# Crystals of space group P-6m2, calculated mean nearest-neighbour distance, density and degree of spin polarisation near the Fermi level

The 11 crystals of space group P-6m2 in the table come with their mean nearest-neighbour distance, density and degree of spin polarisation near the Fermi level. These are PBEsol results from VASP 6.6.1. The mean atomic mass follows directly from each formula.

| crystal | mean nearest-neighbour distance (Å) | density (g/cm³) | mean atomic mass (u) | degree of spin polarisation (%) |
|---|---|---|---|---|
| CoRu5 | 2.5738 | 12.13 | 94 | 2 |
| CrWN2 | 2.0905 | 12.01 | 66 | 12 |
| ZrTiCrC | 2.3221 | 5.96 | 51 | 21 |
| TiCo2Pt2Ge | 2.4877 | 12.72 | 105 | 16 |
| Fe4HgPb | 2.5584 | 11.82 | 105 | 58 |
| Co2Pt2GePb | 2.5225 | 14.21 | 131 | 52 |
| In3Ni4Au | 2.5556 | 9.89 | 97 | 55 |
| Ti3Fe3Sn2 | 2.6202 | 7.40 | 69 | 4 |
| CoNi2Ru | 2.4725 | 10.16 | 69 | 36 |
| V3Te2Se | 2.6052 | 7.23 | 81 | 50 |
| Mn4AlGaC2 | 2.1025 | 6.65 | 43 | 20 |

On the whole, the density is higher in crystals whose mean atomic mass is higher. The tendency does not hold for In3Ni4Au compared with CrWN2. In3Ni4Au has the higher mean atomic mass, 97 u against 66 u. Its density of 9.89 g/cm³ is still lower than the 12.01 g/cm³ of CrWN2. Density is the mean atomic mass divided by the volume per atom. For In3Ni4Au, the mean atomic mass is larger than for CrWN2. But the volume per atom is also larger: 16.3 Å³ against 9.1 Å³. That difference in volume is why In3Ni4Au ends up less dense.